Using GPAW at the PBEsol level, we have calculated the distance to the site's neighbours, maximum atomic spin moment and change in volume per atom of 8 point defects in crystals that contain fluorine, and the table below sets them side by side.

```
crystal  crystal structure                                                                defect  mean distance to neighbours (Å)  max. spin moment of an atom (μB)  change in volume (%)
BaSr3F8               C2/m                                                              16.7% Sc                           2.3412                             0.593                  −3.6
GaF3                  R-3c                                                               16.7% S                           2.3111                             0.483                  14.9
SrF2              fluorite                                            Se-doped, cell of 24 atoms                           2.7459                             0.346                   7.9
RbVF3     cubic perovskite                                             W-doped, cell of 40 atoms                           2.1057                             2.551                   1.6
PbF2                  Immm   Ga-doped, +1.6% biaxial strain in the (110) plane, cell of 24 atoms                           2.5763                             0.343                  −0.3
SrCaF4                R-3m  In-doped, −1.5% biaxial strain in the (0001) plane, cell of 24 atoms                           2.4165                             0.340                   0.9
RbMnF3    cubic perovskite                                            Fe-doped, cell of 40 atoms                           2.0846                             4.376                  −0.7
Rb2KVF6              Fm-3m                                                               8.33% O                           1.6443                             1.795                  −0.4
```

On the whole, crystals with a larger maximum atomic spin moment tend to have a smaller distance to the site's neighbours, although the trend is not without exceptions. Looking closely, Se-doped SrF2 and In-doped SrCaF4 do not fit the pattern. The maximum atomic spin moment is 0.346 μB for Se-doped SrF2 and 0.340 μB for In-doped SrCaF4, while the distance to the site's neighbours is 2.7459 Å for Se-doped SrF2 and 2.4165 Å for In-doped SrCaF4, so the distance to the site's neighbours of Se-doped SrF2 is larger.